The values below are calculated, not measured. They give the maximum zone-centre phonon frequency without LO shift, mean nearest-neighbour distance and formation energy of 6 crystals of three elements, from PET-OMat-S+D3(BJ) runs in UPET. Note one point about the mean atomic mass. It is taken from the formula, not calculated.

| crystal | mean atomic mass (u) | max. phonon at Γ, no LO shift (cm⁻¹) | mean nearest-neighbour distance (Å) | formation energy (eV/atom) |
|---|---|---|---|---|
| ScB5N6 (P-62m) | 15 | 1576.0 | 1.51 | -1.05 |
| MgGeN2 (P3m1) | 31 | 803.9 | 1.88 | -0.54 |
| Al4AsP3 (Amm2) | 34 | 434.4 | 2.37 | -0.53 |
| As4Se3S3 (Cm) | 63 | 329.3 | 2.43 | -0.16 |
| ZnHg4Te5 (Imm2) | 151 | 173.9 | 2.76 | -0.14 |
| Si7SnC8 (P3m1) | 26 | 920.2 | 1.89 | -0.10 |

The order by maximum zone-centre phonon frequency without LO shift is the exact reverse of the order by mean atomic mass.